Crystals of two elements: density and volume per atom

Listed below are 7 crystals of two elements with their density and volume per atom, as obtained from vdW-DF-cx+U calculations in VASP 6.6.1. The mean atomic mass follows directly from the formula of each crystal and is not a result of the calculations.

| crystal | mean atomic mass (u) | density (g/cm³) | volume per atom (Å³) |
|---|---|---|---|
| Lu2C (R-3m) | 120.65 | 10.02 | 19.994 |
| OsAs2 (Pnnm) | 113.36 | 11.02 | 17.074 |
| Gd2C (R-3m) | 108.84 | 7.87 | 22.950 |
| HfO2 (fluorite) | 70.16 | 10.96 | 10.627 |
| Y2C (R-3m) | 63.27 | 4.70 | 22.336 |
| SnCl2 (CdI2 type) | 63.20 | 3.51 | 29.871 |
| VCl2 (C2/m) | 40.61 | 3.06 | 22.033 |

Where the density is higher, the volume per atom is mostly smaller. An exception is Gd2C: its density is higher than that of VCl2 (7.87 g/cm³ against 3.06 g/cm³), but its volume per atom is larger (22.950 Å³ against 22.033 Å³). Density is mean atomic mass over volume per atom. Gd2C has the larger volume per atom, but its atoms are heavier on average (108.84 u against 40.61 u for VCl2), so Gd2C is denser. The largest volume per atom in the table belongs to SnCl2 (29.871 Å³), the smallest volume per atom to HfO2 (10.627 Å³).